For 9 crystals of space group C2 I computed the band gap and effective electron mass with r2SCAN. The calculations were carried out in VASP 6.6.1, and the table summarizes the results. The structures used here had been relaxed with PBEsol in advance. The mean atomic mass column requires no calculation, as it is determined by the formula of each crystal.

```
crystal        band gap (eV)  electron mass (mₑ)  mean atomic mass (u)
Si2CO6                   7.1               0.520                  18.2
ZrSiO4                   5.4               0.669                  30.6
Si2GeSnO8                4.1               0.596                  31.3
Zr2SiGeO8                5.3               0.718                  34.3
Rb2NaTi2AgO6             2.8               1.105                  41.1
NaLiTa2Ge2O10            4.0               0.685                  43.6
WGe3O8                   1.2               0.723                  44.1
SiSnSe4                  1.3               0.460                  77.1
Cd2Si2Sb3P               0.8               0.108                  84.7
```

The mean atomic mass and the effective electron mass show no consistent relation across these crystals. Of the crystals in the table, Rb2NaTi2AgO6 has the largest effective electron mass, 1.105 mₑ, and Cd2Si2Sb3P has the smallest, 0.108 mₑ. The 6 crystals that contain silicon have a mean effective electron mass of 0.512 mₑ, compared with 0.838 mₑ for the remaining ones.